The following table contains calculated values: the Debye temperature, elastic constant C13, Drude plasma energy and shear modulus of 8 crystals that contain indium, obtained with PBEsol in VASP 6.6.1.

| crystal | structure | elastic Debye temperature (K) | C13 (GPa) | Drude plasma energy (eV) | shear modulus (GPa) |
|---|---|---|---|---|---|
| GaInAs2 | R-3m | 233.2 | 69 | 7.499 | 24.5 |
| In2SbP | R-3m | 212.1 | 52 | 6.602 | 22.2 |
| InAu2Pd | P4/mmm | 187.1 | 142 | 6.515 | 30.5 |
| In2AuPd2 | P3m1 | 197.3 | 78 | 6.404 | 27.4 |
| In2Ni3Sb | P6/mmm | 306.0 | 71 | 5.149 | 48.0 |
| In2Ni3Ag | P6/mmm | 285.0 | 70 | 5.022 | 40.6 |
| Ta3In | P4/mmm | 292.6 | 127 | 3.767 | 80.2 |
| InNi2Au | P4/mmm | 317.9 | 146 | 3.561 | 66.9 |

- The Drude plasma energy ranges from 3.561 eV for InNi2Au to 7.499 eV for GaInAs2.
- As the Drude plasma energy increases, the shear modulus mostly decreases.
- An exception is GaInAs2. Its Drude plasma energy of 7.499 eV exceeds the 6.602 eV of In2SbP, but its shear modulus, 24.5 GPa, is higher than that of In2SbP, 22.2 GPa.